### Crystals of space group P-31m that contain oxygen: longitudinal speed of sound and lattice parameter c

Below are calculated values of the longitudinal speed of sound and lattice parameter c for 10 crystals of space group P-31m that contain oxygen. The method throughout was SevenNet-0, run in SevenNet.

```
crystal	longitudinal speed of sound (km/s)	c (Å)
PbAs2O6	5.18	5.58
NiP2O6	8.03	4.57
ThHf2O6	5.30	4.98
ZrGe2O6	7.68	4.62
ThSn2O6	5.56	5.05
ThZr2O6	6.00	4.97
Cu5Pb2O6	3.81	6.08
NiAs2O6	6.41	4.54
NiSb2O6	5.67	4.53
PbSb2O6	4.62	5.48
```

There is a general tendency in the table for a higher longitudinal speed of sound to go with a smaller lattice parameter c, although it does not hold for every pair. Compare ZrGe2O6 and NiSb2O6. Although ZrGe2O6 has the higher longitudinal speed of sound (7.68 km/s, with 5.67 km/s for NiSb2O6), its lattice parameter c is larger, at 4.62 Å against 4.53 Å. Taking only the 3 crystals that contain lead gives a mean lattice parameter c of 5.71 Å. The rest of the table gives 4.75 Å. In the series NiP2O6 4.57 Å, NiAs2O6 4.54 Å, NiSb2O6 4.53 Å, only one element is swapped for the next one down its group, and the lattice parameter c decreases at every step. Of the crystals listed, Cu5Pb2O6 has the largest lattice parameter c, at 6.08 Å, whilst NiSb2O6 has the smallest, at 4.53 Å.